The table lists the ionisation energy and electron affinity of 10 films with (10-10) faces. All values were calculated with LDA in SIESTA 5.4.2. All geometries had been optimized with PBE before this work.

| crystal | crystal structure | film | ionisation energy (eV) | electron affinity (eV) |
|---|---|---|---|---|
| SiC(10-10) | P6_3mc | 8.0 Å, H-capped | 5.149 | 2.451 |
| Rb2SnF6(10-10) | P-3m1 | 10.7 Å | 7.529 | 2.502 |
| MgO(10-10) | wurtzite | 5.7 Å | 5.718 | 2.765 |
| Sc2AlN3(10-10) | P-3m1 | 5.4 Å | 5.119 | 3.395 |
| GaAs(10-10) | wurtzite | 7.0 Å | 5.146 | 4.026 |
| Si3Sn(10-10) | P-3m1 | 14.0 Å, H-capped | 4.260 | 4.123 |
| ZnSe(10-10) | wurtzite | 10.5 Å | 5.890 | 4.158 |
| Zn3Cd3TeSe3S2(10-10) | P31m | 12.6 Å | 5.812 | 4.279 |
| ZnS(10-10) | P6_3mc | 4.4 Å | 4.939 | 4.298 |
| HgTe(10-10) | P3_221 | 15.1 Å | 5.417 | 4.486 |

No clear trend connects the ionisation energy with the electron affinity in this set. The electron affinity ranges from 2.451 eV for SiC(10-10) to 4.486 eV for HgTe(10-10). The mean electron affinity is 4.245 eV among the 3 crystals that contain zinc and 3.393 eV among the remaining ones.